### Mean nearest-neighbour distance, Fermi velocity and formation energy across crystals that contain lead

VASP 6.6.1 calculations with SCAN give the mean nearest-neighbour distance, Fermi velocity and formation energy of the 8 crystals that contain lead listed here. The mean atomic mass is not a calculated result but follows from the formula.

```
crystal,structure,mean nearest-neighbour distance (Å),mean Fermi velocity (×10⁵ m/s),mean atomic mass (u),formation energy (eV/atom)
GaPb,R-3m,3.19,13.01,138,0.18
GaPb,CsCl type,3.19,14.40,138,0.16
GaPb,I-4m2,2.92,11.02,138,0.18
Li2MgPb,Heusler,2.92,9.14,61,-0.42
SiPb,I-4m2,2.87,12.37,118,0.62
GeSnPb2,P-4m2,2.80,6.94,151,0.15
Li2CdPb,P-6m2,2.69,9.08,83,-0.02
PbC3,P-4m2,1.85,7.44,61,1.63
```

The Fermi velocity ranges from 6.94 ×10⁵ m/s for GeSnPb2 to 14.40 ×10⁵ m/s for GaPb (CsCl type). Fermi velocity and mean nearest-neighbour distance tend to increase together across the table.

An exception is SiPb: its Fermi velocity is higher than that of Li2MgPb (12.37 ×10⁵ m/s against 9.14 ×10⁵ m/s), yet its mean nearest-neighbour distance is smaller (2.87 Å against 2.92 Å). Averaged over the 3 crystals that contain gallium, the Fermi velocity is 12.81 ×10⁵ m/s. The remaining crystals average 8.99 ×10⁵ m/s.